Calculated ionisation energy, minimum direct gap and electron affinity of films with (10-10) faces

Calculations with PBE0@PBE in GPAW 26.7.0 supplied the ionisation energy, minimum direct gap and electron affinity shown below for 8 films with (10-10) faces. Structural relaxation had been carried out earlier with PBEsol.

<table>
<tr><th>crystal</th><th>crystal structure</th><th>film</th><th>ionisation energy (eV)</th><th>minimum direct gap (eV)</th><th>electron affinity (eV)</th></tr>
<tr><td>BeO(10-10)</td><td>wurtzite</td><td>7.0 Å</td><td>8.8</td><td>7.986</td><td>0.811</td></tr>
<tr><td>YF3(10-10)</td><td>P-3m1</td><td>17.0 Å</td><td>11.2</td><td>10.231</td><td>0.969</td></tr>
<tr><td>SiC(10-10)</td><td>P6_3mc</td><td>10.7 Å, H-capped</td><td>6.0</td><td>4.228</td><td>1.746</td></tr>
<tr><td>NaSrAs(10-10)</td><td>P-62m</td><td>20.2 Å</td><td>3.6</td><td>1.742</td><td>1.838</td></tr>
<tr><td>K2Sn2SbAs(10-10)</td><td>–</td><td>7 Å, Sb at the surface</td><td>4.0</td><td>1.610</td><td>2.556</td></tr>
<tr><td>GaN(10-10)</td><td>–</td><td>8 Å, Ga at the surface</td><td>6.9</td><td>3.557</td><td>3.353</td></tr>
<tr><td>AlInO3(10-10)</td><td>P6_3/mmc</td><td>8.5 Å</td><td>7.4</td><td>3.879</td><td>3.616</td></tr>
<tr><td>InN(10-10)</td><td>–</td><td>12 Å, In at the surface</td><td>6.2</td><td>1.235</td><td>4.921</td></tr>
</table>

On the whole, the electron affinity is smaller where the minimum direct gap is larger. One exception is AlInO3(10-10): its minimum direct gap of 3.879 eV is larger than the 1.742 eV of NaSrAs(10-10), but its electron affinity, 3.616 eV, is larger than that of NaSrAs(10-10), 1.838 eV.